### Table of maximum zone-centre phonon frequency without LO shift and mean nearest-neighbour distance for crystals of four elements

What follows is a table of maximum zone-centre phonon frequency without LO shift and mean nearest-neighbour distance for 11 crystals of four elements, computed with LAMMPS 22 Jul 2025 at the Stillinger-Weber level.

```
crystal            max. phonon at Γ, no LO shift (cm⁻¹)  mean nearest-neighbour distance (Å)
Zn3CdHgS5 (R3m)                                   455.6                               2.3815
Zn3Cd2SeS4 (R3m)                                  450.9                               2.3911
Zn6Te4SeS (P3)                                    410.3                               2.4938
Zn5HgTe5S (P3m1)                                  392.3                               2.5783
Cd4Hg2Se5S (P3m1)                                 339.8                               2.5978
Zn5CdHg2Se8 (Pm)                                  325.4                               2.4815
Hg4TeSe2S (P-42m)                                 325.2                               2.6061
Hg4TeSe2S (Amm2)                                  323.9                               2.6051
Hg4Te2SeS (P3m1)                                  323.1                               2.6541
Zn2CdHgSe4 (P3m1)                                 321.2                               2.5067
Cd5HgTe3Se3 (Cm)                                  234.3                               2.6689
```

Among the crystals listed, the largest mean nearest-neighbour distance belongs to Cd5HgTe3Se3 (2.6689 Å) and the smallest mean nearest-neighbour distance to Zn3CdHgS5 (2.3815 Å). A higher maximum zone-centre phonon frequency without LO shift mostly goes together with a smaller mean nearest-neighbour distance in this set, with some exceptions. One departure from this trend is Hg4TeSe2S (P-42m): its maximum zone-centre phonon frequency without LO shift of 325.2 cm⁻¹ is higher than that of Zn2CdHgSe4 (321.2 cm⁻¹), yet its mean nearest-neighbour distance, 2.6061 Å, is larger than the 2.5067 Å of Zn2CdHgSe4. The same kind of departure appears when Zn5HgTe5S is compared with Zn5CdHg2Se8. The maximum zone-centre phonon frequency without LO shift of Zn5HgTe5S is higher, at 392.3 cm⁻¹ versus 325.4 cm⁻¹, while its mean nearest-neighbour distance is larger, at 2.5783 Å versus 2.4815 Å.